Calculations with WC in SIESTA 5.4.2 provide the band gap, volume per atom and Debye temperature of 10 crystals of three elements, which are given in the table below. The band gaps obtained with WC should be read with the understanding that they are usually smaller than measured ones.

| crystal | band gap (eV) | volume per atom (Å³) | elastic Debye temperature (K) |
|---|---|---|---|
| GaInN2 (P-4m2) | 0.31 | 13.612 | 442.5 |
| MgZrN2 (R-3m) | 1.02 | 11.471 | 738.4 |
| Pb4TeSe3 (Cmmm) | 0.21 | 30.248 | 205.6 |
| Mg3SeO2 (P-3m1) | 0.00 | 13.030 | 504.7 |
| Tl2BrCl (R-3m) | 2.03 | 33.595 | 116.2 |
| GaCuTe2 (I-42d) | 0.30 | 27.576 | 230.4 |
| In2BrCl (R-3m) | 0.99 | 32.594 | 122.3 |
| HfRuTe (half-Heusler) | 0.27 | 20.469 | 286.9 |
| MgZnO2 (P-4m2) | 1.95 | 12.000 | 432.6 |
| Li2HfF6 (P-31m) | 7.57 | 11.047 | 414.4 |

As the Debye temperature increases, the volume per atom mostly decreases. An exception is Mg3SeO2. Its Debye temperature of 504.7 K exceeds the 414.4 K of Li2HfF6, but its volume per atom, 13.030 Å³, is larger than that of Li2HfF6, 11.047 Å³.